We begin with a table of 10 films that contain silver. It shows the work function and density of states near the Fermi level of each crystal, calculated in CP2K with LDA. It should be mentioned that the crystal structures were taken from an earlier relaxation with PBEsol.

```
crystal,crystal structure,film,work function (eV),DOS within 0.2 eV of the Fermi level (states/eV per atom)
Ti2CuAg(110),P4mm,4.5 Å,4.44,1.307
Ag3Sn(100),Pmmn,4.8 Å,4.75,0.470
CuAg(11-20),P3m1,6.9 Å,4.70,0.289
CoCu2Ag(11-20),P3m1,3.9 Å,4.78,0.668
CuAg2Sn(100),Pmn2_1,6.9 Å,4.84,0.324
Al3Ag(001),C2/m,9.6 Å,4.32,0.360
Ni2Ag3(100),C2/m,3.8 Å,4.85,1.275
Cu2AgSn(001),Cmcm,8.8 Å,4.84,0.295
Zr4CuAg(100),C2/m,17.1 Å,4.14,1.067
ZrAg(100),P4/nmm,8.6 Å,3.78,0.917
```

Knowing the work function of a crystal in this table does not allow a reliable guess at its density of states near the Fermi level. Compare CuAg2Sn(100) with Ni2Ag3(100). With a work function of 4.84 eV and 4.85 eV respectively, they are very close in this respect, whereas the density of states near the Fermi level is 0.324 states/eV per atom for CuAg2Sn(100) and 1.275 states/eV per atom for Ni2Ag3(100). Of the crystals in the table, Ti2CuAg(110) has the highest density of states near the Fermi level, 1.307 states/eV per atom, and CuAg(11-20) has the lowest, 0.289 states/eV per atom. Of the crystals in the table, 3 contain tin. Their mean density of states near the Fermi level is 0.363 states/eV per atom, whereas the remaining crystals have a mean of 0.840 states/eV per atom.